Computed net spin moment per atom and formation energy, crystals of space group P6/mmm that contain silicon

The net spin moment per atom and formation energy shown here were calculated for 7 crystals of space group P6/mmm that contain silicon with VASP 6.6.1 at the PBE+U level. The mean atomic masses were not computed but derived from the formulas.

\begin{tabular}{lrrr}
\hline
crystal & mean atomic mass (u) & net moment per atom (μB) & formation energy (eV/atom) \\
\hline
Gd2IrSi3 & 98 & 1.781 & -0.89 \\
Eu2PdSi3 & 82 & 0.000 & -0.68 \\
Eu2RhSi3 & 82 & 0.000 & -0.62 \\
GdCo6Si6 & 52 & 0.554 & -0.53 \\
GdFe6Si6 & 51 & 0.000 & -0.45 \\
GdV6Si2Ge4 & 62 & 0.537 & -0.44 \\
Gd3Fe11Si4 & 67 & 0.134 & -0.35 \\
\hline
\end{tabular}

- The formation energy ranges from -0.89 eV/atom for Gd2IrSi3 to -0.35 eV/atom for Gd3Fe11Si4.
- Most crystals with a higher mean atomic mass have a lower formation energy, with some exceptions.
- Gd3Fe11Si4 and GdCo6Si6 go against this. Gd3Fe11Si4 has the higher mean atomic mass (67 u against 52 u), yet its formation energy, -0.35 eV/atom, is higher than that of GdCo6Si6, -0.53 eV/atom.